**Band gap, electron affinity and ionisation energy for a set of films that contain gallium**

optB86b-vdW calculations in VASP give the band gap, electron affinity and ionisation energy of the 11 films that contain gallium listed here. The structures were relaxed beforehand with PBEsol.

| crystal | crystal structure | film | band gap (eV) | electron affinity (eV) | ionisation energy (eV) |
|---|---|---|---|---|---|
| Ga2O3(0001) | R-3c | 6.7 Å | 3.1 | 4.264 | 7.4 |
| GaAgBrN(11-20) | R3m | 10.0 Å | 0.7 | 5.645 | 6.4 |
| GaN(110) | zinc blende | 6.4 Å | 1.6 | 4.392 | 6.0 |
| AlGa2N3(11-20) | P3m1 | 9.5 Å | 1.9 | 4.042 | 5.9 |
| Ga3InN4(010) | Cm | 4.9 Å | 0.8 | 4.778 | 5.6 |
| Ga2Se3(010) | Cc | 17.5 Å | 1.2 | 4.231 | 5.5 |
| LiGaTe2(11-20) | R3m | 8.7 Å | 1.0 | 4.354 | 5.4 |
| GaInAsN(11-20) | P3m1 | 7.5 Å | 0.6 | 4.644 | 5.2 |
| Ga2AsN(11-20) | P3m1 | 7.1 Å | 0.6 | 4.497 | 5.1 |
| GaInSb2(11-20) | R3m | 8.9 Å | 0.6 | 4.101 | 4.7 |
| VGaC2(11-20) | R3m | 9.8 Å | 0.6 | 4.095 | 4.7 |

The band gap mostly rises with the ionisation energy: a higher ionisation energy tends to mean a larger band gap. One exception is GaAgBrN(11-20). Its ionisation energy is higher than that of Ga2Se3(010), 6.4 eV against 5.5 eV, but its band gap is smaller, 0.7 eV against 1.2 eV.